Crystals of space group R-3: maximum atomic spin moment and band gap

Calculated maximum atomic spin moment and band gap of 6 crystals of space group R-3 (r2SCAN, the unnamed code). Geometries come from a prior relaxation with PBE.

| crystal | max. spin moment of an atom (μB) | band gap (eV) |
|---|---|---|
| IrMo3O8 | 1.08 | 0.0 |
| HfNiO3 | 1.67 | 2.8 |
| TiCoO3 | 2.54 | 1.0 |
| HfCoO3 | 2.58 | 1.4 |
| HfFeO3 | 3.48 | 0.6 |
| FeAgC2O6 | 3.97 | 0.9 |

The band gap is largest for HfNiO3 (2.8 eV) and smallest for IrMo3O8 (0.0 eV). No clear link between band gap and maximum atomic spin moment appears in these data.